This table holds change in volume per atom and distance to the site's neighbours of 10 point defects in crystals that contain oxygen, all worked out by calculation in CP2K with rev-vdW-DF2.

```
crystal,crystal structure,defect,change in volume (%),mean distance to neighbours (Å)
La3NbO7,Pnma,"Y-doped, cell of 44 atoms",-0.8,2.332
CdO,Cmc2_1,"25% In, +1% biaxial strain in the (11-20) plane",0.7,2.181
GeO2,rutile,25% Sb,12.3,2.092
SiGe3O8,P2/m,8.33% Al,-0.3,1.899
Bi2S2O,P4/nmm,12.5% Te,5.4,3.045
Ru2BiAsO6,R3,"Pb-doped, cell of 40 atoms",1.1,2.454
Ti2O3,R-3c,16.7% F,2.0,2.260
Ti2O,CdI2 type,25% N,0.3,2.093
BaMoO3,Cmmm,"16.7% Sc, +2% biaxial strain in the (110) plane",0.5,2.105
RuO2,rutile,12.5% Bi,5.5,2.202
```

Bi2S2O with 12.5% Te has the largest distance to the site's neighbours in the table, at 3.045 Å, and SiGe3O8 with 8.33% Al the smallest, at 1.899 Å. In this set, the distance to the site's neighbours does not follow the change in volume per atom in any clear way. For Bi2S2O with 12.5% Te and RuO2 with 12.5% Bi the change in volume per atom is nearly equal, 5.4 % against 5.5 %, whilst the distance to the site's neighbours is 3.045 Å against 2.202 Å.